**Calculated maximum zone-centre phonon frequency without LO shift, density and volume per atom for crystals that contain sulfur**

We calculated the maximum zone-centre phonon frequency without LO shift, density and volume per atom of 8 crystals that contain sulfur with PET-OMat-S, using UPET 0.3.1, and collected the results in the table below.

```
crystal            max. phonon at Γ, no LO shift (cm⁻¹)  density (g/cm³)  volume per atom (Å³)
Y2CuSnS6 (P-6m2)                                 391.26            3.831                23.944
CrMoS6 (Fm-3m)                                   457.43            2.931                24.099
Hf2Pb3S7 (I4/mmm)                                374.76            6.629                25.114
NaCrP2S7 (C2)                                    566.73            2.138                25.515
BaCa2S3 (P-3m1)                                  289.52            3.269                26.554
Hg4Se3S (P-43m)                                  212.88            7.452                29.840
ZnPb2Te2S (P3m1)                                 216.72            5.894                36.014
Pb5TeS4 (I-4m2)                                  215.98            5.557                38.604
```

The data showed a general tendency for the volume per atom to be smaller where the maximum zone-centre phonon frequency without LO shift was higher. The tendency did not hold for NaCrP2S7 compared with Y2CuSnS6: with a higher maximum zone-centre phonon frequency without LO shift (566.73 cm⁻¹ against 391.26 cm⁻¹), NaCrP2S7 had a larger volume per atom, 25.515 Å³ against 23.944 Å³. The volume per atom of Hg4Se3S (29.840 Å³) and that of ZnPb2Te2S (36.014 Å³) differed clearly, although their maximum zone-centre phonon frequency without LO shift was nearly the same, at 212.88 cm⁻¹ and 216.72 cm⁻¹. The calculations did not show that all of the crystals can be prepared. Some of them exist only on paper.